Consider 12 sheets that contain bromine. For each of them, layer spacing and mean nearest-neighbour distance were calculated with MACE-MPA-0+D3(BJ), using MACE, and the results are collected in the table.

| crystal | form | layer spacing (Å) | mean nearest-neighbour distance (Å) |
|---|---|---|---|
| NaLiNb2Br12 | 2 layers | 9.89 | 2.5679 |
| Sb4AsTe4Br | 2 layers | 9.86 | 2.9118 |
| ZrBrN | 3 layers | 8.51 | 2.3584 |
| LuScBr2O2 | 2 layers | 8.36 | 2.4242 |
| TiBrN | 2 layers | 8.29 | 2.2018 |
| Ti2BrN2Cl | 2 layers | 8.09 | 2.1765 |
| BiBrO | 3 layers | 7.95 | 2.6200 |
| Bi2I3Br3 | 2 layers | 6.83 | 2.9643 |
| CdBr2 | 5 layers | 6.21 | 2.7995 |
| CrBr2 | 2 layers | 6.15 | 2.5329 |
| NiBr2 | 3 layers | 6.13 | 2.5271 |
| NiBrCl | turned 180°, Cl over Cl | 6.07 | 2.4454 |

Reading down the column, NaLiNb2Br12 has the largest layer spacing, 9.89 Å, and NiBrCl the smallest, 6.07 Å. Plotted against each other, mean nearest-neighbour distance and layer spacing would show no clear trend in this table. Similar mean nearest-neighbour distance does not guarantee similar layer spacing, as LuScBr2O2 (2.4242 Å, 8.36 Å) and NiBrCl (2.4454 Å, 6.07 Å) show.